The table below lists the lattice parameter c and volume per atom of 7 crystals of space group I-42m that contain tin, calculated with PBE+U in VASP.

<table>
<tr><th>crystal</th><th>c (Å)</th><th>volume per atom (Å³)</th></tr>
<tr><td>GdRh4Ge4Sn2</td><td>8.846</td><td>19.19</td></tr>
<tr><td>EuCo4Sn6</td><td>9.392</td><td>19.66</td></tr>
<tr><td>GdIn2Ru4Sn4</td><td>9.694</td><td>21.77</td></tr>
<tr><td>GdIr4Sn6</td><td>9.776</td><td>22.04</td></tr>
<tr><td>GdRu4Sn6</td><td>9.895</td><td>21.55</td></tr>
<tr><td>GdOs4Sn6</td><td>9.994</td><td>21.85</td></tr>
<tr><td>HfV2SnO8</td><td>10.505</td><td>10.65</td></tr>
</table>

If you sort the crystals by volume per atom, the lattice parameter c column shows no clear pattern. The largest lattice parameter c in the table belongs to HfV2SnO8 and the smallest lattice parameter c to GdRh4Ge4Sn2.